# Single layers compared by density of states near the Fermi level, band gap and mean nearest-neighbour distance

Calculations with PBE, run in CP2K, provide the density of states near the Fermi level, band gap and mean nearest-neighbour distance of the 15 single layers in the table below.

```
crystal,DOS within 0.2 eV of the Fermi level (states/eV per atom),band gap (eV),mean nearest-neighbour distance (Å)
PtWS4,0.48,0.0,2.375
ZrMoS4,0.60,0.0,2.471
CoSe,0.91,0.0,2.320
Fe2AsCl,0.47,0.0,2.456
TiCl2,0.75,0.0,2.485
ReWSe2S2,0.48,0.0,2.442
ZrTaSe4,0.37,0.0,2.631
Ta2SiS2,0.33,0.0,2.513
MoSO6,0.24,0.0,1.726
GaSbTe2Se,0.37,0.0,2.858
WSeO6,0.25,0.0,1.766
In2GeTe4,0.19,0.0,2.945
TiReSe2S2,0.31,0.0,2.434
In2Te2S,0.38,0.0,2.894
TiMoS4,0.57,0.0,2.416
```

In this table, the density of states near the Fermi level and the mean nearest-neighbour distance show no clear relation. The smallest mean nearest-neighbour distance belongs to MoSO6 (1.726 Å), the largest mean nearest-neighbour distance to In2GeTe4 (2.945 Å).